Below are 7 crystals with the cubic Laves structure with their transverse speed of sound, density of states near the Fermi level and lattice parameter a. All values were calculated with PBEsol using VASP.

| crystal | transverse speed of sound (km/s) | DOS within 0.2 eV of the Fermi level (states/eV per atom) | a (Å) |
|---|---|---|---|
| HfCd2 | 2.126 | 1.24 | 7.853 |
| SrPt2 | 2.090 | 0.68 | 7.757 |
| SrIr2 | 2.048 | 1.02 | 7.648 |
| CaPd2 | 2.407 | 0.57 | 7.607 |
| CaPt2 | 2.281 | 0.72 | 7.603 |
| TiMo2 | 2.890 | 0.58 | 7.340 |
| ZrV2 | 1.439 | 1.86 | 7.257 |

As a tendency, a higher transverse speed of sound goes with a lower density of states near the Fermi level. HfCd2 and SrPt2 run against this: HfCd2 has the higher transverse speed of sound (2.126 km/s against 2.090 km/s), yet its density of states near the Fermi level is higher, 1.24 states/eV per atom against 0.68 states/eV per atom. Values of transverse speed of sound range from 1.439 km/s for ZrV2 to 2.890 km/s for TiMo2.